## Summary of bulk modulus, maximum zone-centre phonon frequency without LO shift and effective electron mass across crystals of three elements

Below are bulk modulus, maximum zone-centre phonon frequency without LO shift and effective electron mass of 11 crystals of three elements. All values come from PBEsol calculations run in VASP.

| crystal | structure | bulk modulus (GPa) | max. phonon at Γ, no LO shift (cm⁻¹) | electron mass (mₑ) |
|---|---|---|---|---|
| Li2MoO4 | spinel | 71.8 | 891.2 | 2.3 |
| MgSe2O5 | C2/c | 47.5 | 851.4 | 1.7 |
| TaInO4 | P2/c | 181.1 | 803.9 | 1.0 |
| SrCa2F6 | I4/mmm | 82.7 | 405.8 | 0.6 |
| BaSO4 | Cmcm | 48.8 | 1077.2 | 0.5 |
| TaNb3N4 | Pmm2 | 344.7 | 613.6 | 0.5 |
| YAuO2 | R-3m | 125.9 | 658.8 | 0.4 |
| Cs2RbI3 | I4/mmm | 10.3 | 70.1 | 0.3 |
| Mg2SeS | R-3m | 71.7 | 345.4 | 0.3 |
| Ba3GeSe4 | Pm-3m | 42.5 | 147.7 | 0.2 |
| GaAlAs2 | Pmc2_1 | 71.0 | 359.6 | 0.1 |

Crystals with a higher maximum zone-centre phonon frequency without LO shift mostly have a larger effective electron mass. BaSO4 and TaInO4 run against this: BaSO4 has the higher maximum zone-centre phonon frequency without LO shift (1077.2 cm⁻¹ against 803.9 cm⁻¹), yet its effective electron mass is smaller, 0.5 mₑ against 1.0 mₑ. The effective electron mass ranges from 0.1 mₑ for GaAlAs2 to 2.3 mₑ for Li2MoO4.